Crystals that contain mercury: density and volume per atom

In the following table, 16 crystals that contain mercury are compared by their density and volume per atom. These values come from calculations with PBE in VASP 6.6.1. The mean atomic mass is included for comparison. It is found from the formula rather than from the calculations.

| crystal | structure | density (g/cm³) | mean atomic mass (u) | volume per atom (Å³) |
|---|---|---|---|---|
| HgSi4 | I4/mmm | 5.64 | 63 | 18.44 |
| Cd5HgTe6 | P-4m2 | 5.81 | 127 | 36.39 |
| Be2HgN2 | I4/mmm | 8.13 | 49 | 10.07 |
| HgPbH3 | P4/mmm | 8.51 | 82 | 16.03 |
| HgPbH3 | cubic perovskite | 8.62 | 82 | 15.83 |
| HgSb3 | Fm-3m | 8.71 | 141 | 26.98 |
| Cd3HgO4 | Pm-3m | 8.90 | 75 | 14.04 |
| HgH | Cmce | 9.08 | 101 | 18.44 |
| HgSe | NiAs type | 9.28 | 140 | 25.00 |
| Hg2Se | antifluorite | 9.35 | 160 | 28.44 |
| HgTe | I-4m2 | 9.37 | 164 | 29.08 |
| TbHgB4 | Pmmm | 9.38 | 67 | 11.88 |
| Hg2F | rutile | 9.71 | 140 | 23.96 |
| Tl2Hg | cubic Laves | 10.13 | 203 | 33.31 |
| Hg6H | Cmmm | 11.62 | 172 | 24.60 |
| HgPt3Ru | P4mm | 11.85 | 177 | 24.86 |

As a rough trend, the volume per atom is larger for crystals whose mean atomic mass is higher. An exception is Hg6H: its mean atomic mass is higher than that of Cd5HgTe6 (172 u against 127 u), yet its volume per atom is smaller (24.60 Å³ against 36.39 Å³). Looking at the volume per atom, the two ends of the range are Cd5HgTe6 with 36.39 Å³ and Be2HgN2 with 10.07 Å³.

Volumes calculated with PBE tend to be slightly larger than measured, which makes the densities slightly too low.